We calculate the ionisation energy, minimum direct gap and electron affinity of 11 films with (10-10) faces with LAK, using VASP, and collect the results in the table below. The structures come from a prior relaxation with PBEsol.

```
crystal            crystal structure              film  ionisation energy (eV)  minimum direct gap (eV)  electron affinity (eV)
Na3Bi(10-10)                P6_3/mmc             4.7 Å                    2.77                      0.2                   2.546
Ge(10-10)                   P6_3/mmc  13.8 Å, H-capped                    4.36                      1.1                   3.353
BaP2C(10-10)                    R-3m             9.0 Å                    4.67                      1.2                   3.614
AlSb(10-10)                 wurtzite            15.0 Å                    4.97                      1.5                   3.633
Sc2GaN3(10-10)                 P-3m1            10.8 Å                    4.47                      1.5                   3.117
Al6SbAs3P2(10-10)               P31m            18.1 Å                    5.60                      2.1                   3.581
ZnSe(10-10)                 wurtzite            13.8 Å                    5.97                      2.5                   3.457
MgTe(10-10)                   P6_3mc            11.8 Å                    5.89                      2.6                   3.257
MgO(10-10)                  P6_3/mmc            18.1 Å                    5.60                      3.7                   1.941
SiO2(10-10)                   P3_121            10.0 Å                    8.18                      4.5                   3.660
Li2ZrF6(10-10)                 P-31m             4.3 Å                    9.25                      7.6                   1.707
```

In most cases, the crystal with the higher ionisation energy also has the larger minimum direct gap. Compared with MgO(10-10), ZnSe(10-10) has a higher ionisation energy (5.97 eV against 5.60 eV) but a smaller minimum direct gap (2.5 eV against 3.7 eV), contrary to the trend.